Below are calculated surface energy, band gap and electron affinity for 9 films that contain caesium. Method: PBEsol, program: VASP.

```
crystal,crystal structure,film,surface energy (J/m²),band gap (eV),electron affinity (eV)
CsBrF6(11-20),R-3,4.0 Å,0.07,3.703,4.4
Cs2TiBr2Cl4(110),Imm2,18.0 Å,0.07,1.702,4.4
Cs2SeBr6(111),Fm-3m,6.2 Å,0.07,2.157,4.1
Cs2NaScI6(110),Fm-3m,12.6 Å,0.12,2.011,3.7
CsReO4(001),I4_1/amd,11.0 Å,0.12,4.063,3.4
CsAg3S2(100),C2/m,7.3 Å,0.49,0.939,3.2
CsBSe3(001),P2_1/c,5.9 Å,0.24,1.616,3.0
CsCuO(100),Cmcm,8.9 Å,0.23,0.752,1.7
CsBr(001),rock salt,10.8 Å,0.09,4.283,1.4
```

The 4 crystals that contain bromine have a mean surface energy of 0.08 J/m², the others one of 0.24 J/m². As a rule, though with exceptions, the electron affinity is smaller where the surface energy is higher. Compare CsAg3S2(100) and CsBr(001): CsAg3S2(100) has a surface energy of 0.49 J/m² and CsBr(001) one of 0.09 J/m², so CsAg3S2(100) has the higher surface energy. Its electron affinity is larger, though: 3.2 eV for CsAg3S2(100), 1.4 eV for CsBr(001).